This table holds the minimum optical phonon frequency, maximum zone-centre phonon frequency without LO shift and formation energy of 9 crystals of space group Ima2. All values were computed in UPET 0.3.1 at the PET-OMat-S level.

| crystal | min. optical phonon at Γ (cm⁻¹) | max. phonon at Γ, no LO shift (cm⁻¹) | formation energy (eV/atom) |
|---|---|---|---|
| MgGeN2 | -236.3 | 853.78 | -0.266 |
| CoPdB | -111.3 | 460.94 | -0.037 |
| BaCeNCl3 | -48.8 | 607.60 | -2.165 |
| BaLi2Si4 | -43.5 | 487.91 | -0.189 |
| Cs2BaSi4 | -33.9 | 482.82 | -0.114 |
| In2TeS | -32.9 | 283.13 | -0.359 |
| BaNa2Si4 | 15.3 | 486.70 | -0.157 |
| HfNbSi | 114.1 | 366.72 | -0.656 |
| FeSiGe | 143.4 | 347.42 | -0.122 |

The formation energy is highest for CoPdB (-0.037 eV/atom) and lowest for BaCeNCl3 (-2.165 eV/atom). There is no clear connection here between the formation energy and the maximum zone-centre phonon frequency without LO shift. In the table of phonon frequencies, a negative value stands for an imaginary frequency. Where one appears, the structure is not stable in this form.